Entries: 11 sheets that contain antimony. For each, electron affinity, minimum direct gap, ionisation energy and mean nearest-neighbour distance as calculated with PBEsol (VASP).

```
crystal      electron affinity (eV)  minimum direct gap (eV)  ionisation energy (eV)  mean nearest-neighbour distance (Å)
PbSb2Te4                       4.36                    1.002                     5.1                                3.063
ScSbI6                         3.89                    2.218                     6.1                                2.883
Bi4Sb2S9                       5.29                    0.803                     5.9                                2.713
Sb2As2Te3S3                    4.57                    0.271                     4.8                                2.665
BiSbCl6                        4.32                    2.869                     7.1                                2.669
ScSb3Te3Se3                    4.51                    1.221                     5.2                                2.795
In2Sb2Te3S3                    4.76                    0.404                     5.0                                2.704
AgSbBr4                        4.58                    1.305                     5.9                                2.794
NaSbBr4                        4.72                    2.175                     6.7                                2.814
SbAsI6                         3.95                    2.171                     6.0                                2.871
CuSbBr4                        4.26                    0.556                     4.8                                2.694
```

The 4 crystals that contain tellurium average 5.0 eV in ionisation energy. The others average 6.1 eV. Crystals with a higher ionisation energy mostly have a larger minimum direct gap as well. Exception: Bi4Sb2S9 has the higher ionisation energy (5.9 eV vs 5.2 eV for ScSb3Te3Se3), but its minimum direct gap is smaller (0.803 eV vs 1.221 eV).